## Table of mean nearest-neighbour distance and maximum zone-centre phonon frequency without LO shift for crystals that contain nitrogen

Below you will find 8 crystals that contain nitrogen, each with its mean nearest-neighbour distance and maximum zone-centre phonon frequency without LO shift as calculated in the unnamed plane-wave code with PBEsol.

```
crystal     structure  mean nearest-neighbour distance (Å)  max. phonon at Γ, no LO shift (cm⁻¹)
Al2GaIn2N5        R3m                                 1.95                                 785.5
Al5InSbN5        P3m1                                 1.99                                 836.1
TaSiN2           P3m1                                 1.83                                 940.5
Ta3VN4          P-6m2                                 2.17                                 644.1
AlMoN2           P3m1                                 1.90                                 732.3
Ca2H3NO6        P-62m                                 1.32                                3694.4
ZrHfN            Cmmm                                 2.23                                 567.0
HfTi2N3         P-3m1                                 2.14                                 578.6
```

As a rough guide, the crystals whose mean nearest-neighbour distance is larger are mostly the ones whose maximum zone-centre phonon frequency without LO shift is lower. An example that does not fit is Al5InSbN5, whose mean nearest-neighbour distance of 1.99 Å is larger than the 1.90 Å of AlMoN2, while its maximum zone-centre phonon frequency without LO shift, at 836.1 cm⁻¹, is higher than the 732.3 cm⁻¹ of AlMoN2.